**Calculated distance to the site's neighbours, maximum gap near the Fermi level, change in volume per atom and maximum atomic spin moment for point defects in crystals that contain selenium**

Here are 8 point defects in crystals that contain selenium with their distance to the site's neighbours, maximum gap near the Fermi level, change in volume per atom and maximum atomic spin moment. The values were calculated with HISS, using the unnamed plane-wave code.

| crystal | crystal structure | defect | mean distance to neighbours (Å) | max. gap near the Fermi level (eV) | change in volume (%) | max. spin moment of an atom (μB) |
|---|---|---|---|---|---|---|
| Bi2SeO2 | I4/mmm | Si-doped, cell of 25 atoms | 3.536 | 0.67 | 1.0 | 1.0 |
| GaCuSe2 | I-42d | W-doped, cell of 32 atoms | 2.446 | 1.22 | 0.6 | 0.7 |
| SrAgBiSe3 | P2_1/m | Sn-doped, cell of 24 atoms | 2.883 | 0.71 | -0.6 | 0.2 |
| Cu3PSe4 | I-42m | Mo-doped, cell of 40 atoms | 2.364 | 1.06 | 1.0 | 0.9 |
| Cu2ZnSnSe4 | I-42m | Nb-doped, cell of 40 atoms | 2.477 | 1.46 | -0.3 | 0.8 |
| CdHg2Se2S | Cmc2_1 | As-doped, cell of 36 atoms | 2.643 | 0.57 | 0.8 | 0.4 |
| Sc2Se3 | R-3 | Hf-doped, cell of 40 atoms | 2.695 | 1.31 | -0.2 | 0.3 |
| MgSe | R3m | P-doped, cell of 24 atoms | 2.567 | 2.72 | -0.1 | 0.5 |

The maximum atomic spin moment ranges from 0.2 μB for Sn-doped SrAgBiSe3 up to 1.0 μB for Si-doped Bi2SeO2. The maximum atomic spin moment and the change in volume per atom mostly move together in this table, with a larger maximum atomic spin moment usually meaning a larger change in volume per atom. An example that does not fit is Nb-doped Cu2ZnSnSe4, whose maximum atomic spin moment of 0.8 μB is larger than the 0.4 μB of As-doped CdHg2Se2S, while its change in volume per atom, at -0.3 %, is smaller than the 0.8 % of As-doped CdHg2Se2S. Among the 3 crystals that contain copper, the maximum atomic spin moment averages 0.8 μB, while the other crystals average 0.5 μB.